For 9 crystals of four elements, the net spin moment per atom and band gap were computed with HSE06, using VASP. The results are given in the table. Structural relaxation was done beforehand with PBE. The mean atomic mass is included for reference. It is fixed by the formula, not computed.

| crystal | structure | net moment per atom (μB) | band gap (eV) | mean atomic mass (u) |
|---|---|---|---|---|
| LaGdTeO2 | P3m1 | 1.400 | 1.763 | 91 |
| MnZnTeO | P3m1 | 1.251 | 0.000 | 66 |
| ZrMn2SnO6 | R3 | 0.000 | 3.399 | 42 |
| Ba2RuSnO6 | P4/mmm | 0.201 | 0.000 | 59 |
| K4MnZnTe4 | I222 | 0.500 | 2.687 | 79 |
| K2OsBrF5 | I4mm | 0.222 | 0.000 | 49 |
| CaNiSi2O6 | C2/c | 0.200 | 5.710 | 25 |
| HfTiMn2O6 | R3 | 0.000 | 3.576 | 43 |
| Rb2KCrF6 | Fm-3m | 0.300 | 5.870 | 38 |

The mean atomic mass and the net spin moment per atom tend to go together in this table: a higher mean atomic mass usually comes with a larger net spin moment per atom. Compare Ba2RuSnO6 with Rb2KCrF6. Although Ba2RuSnO6 has the higher mean atomic mass (59 u versus 38 u), its net spin moment per atom of 0.201 μB is smaller than the 0.300 μB of Rb2KCrF6. Averaged over the 3 crystals that contain tellurium, the net spin moment per atom is 1.050 μB. For the remaining crystals the mean is 0.154 μB.